Computed net spin moment per atom and mean nearest-neighbour distance for crystals of space group R-3m that contain carbon

Here we look at 9 crystals of space group R-3m that contain carbon. For each one, PBEsol calculations in VASP gave the net spin moment per atom and mean nearest-neighbour distance shown in the table.

```
crystal    net moment per atom (μB)  mean nearest-neighbour distance (Å)
Gd2C                            5.1                                2.469
Mn6GaInC2                       0.8                                2.055
ErTaC2                          0.7                                2.277
ErNbC2                          0.7                                2.280
ErVC2                           0.7                                2.179
NbCr4C5                         0.5                                2.045
CrMoC2                          0.4                                2.082
Ta4CrC5                         0.2                                2.175
Ta8NiC4S8                       0.0                                2.282
```

Sorting by net spin moment per atom does not sort the crystals by mean nearest-neighbour distance in any clear way, so the two seem unrelated in this table. Gd2C has the largest net spin moment per atom, 5.1 μB, and Ta8NiC4S8 the smallest, 0.0 μB.